# Results for crystals of four elements: effective electron mass and density

The effective electron mass and density given here for 10 crystals of four elements were obtained by calculation, with AM05 as the method and SIESTA as the code.

| crystal | structure | electron mass (mₑ) | density (g/cm³) |
|---|---|---|---|
| MgCdSeS | P3m1 | 0.2 | 3.962 |
| La2YScO6 | R3 | 1.4 | 5.847 |
| Ba2ZrTiO6 | Fm-3m | 0.6 | 6.228 |
| AlGaIn2N4 | I-4 | 0.1 | 6.014 |
| InGaZnO4 | R3m | 0.2 | 6.260 |
| CsTl3Pb4Br12 | Pm | 0.5 | 5.705 |
| Sc2AlBiO6 | R-3 | 1.6 | 5.650 |
| GaInTeS2 | Cc | 0.2 | 4.281 |
| Mg2ZrGeO6 | R3 | 0.7 | 4.764 |
| CsSnBr2Cl | Pmmm | 0.9 | 4.021 |

Within this set of crystals, the effective electron mass does not depend on the density in any evident manner. A similar density, 5.705 g/cm³ for CsTl3Pb4Br12 and 5.650 g/cm³ for Sc2AlBiO6, does not lead to a similar effective electron mass here: the values are 0.5 mₑ and 1.6 mₑ.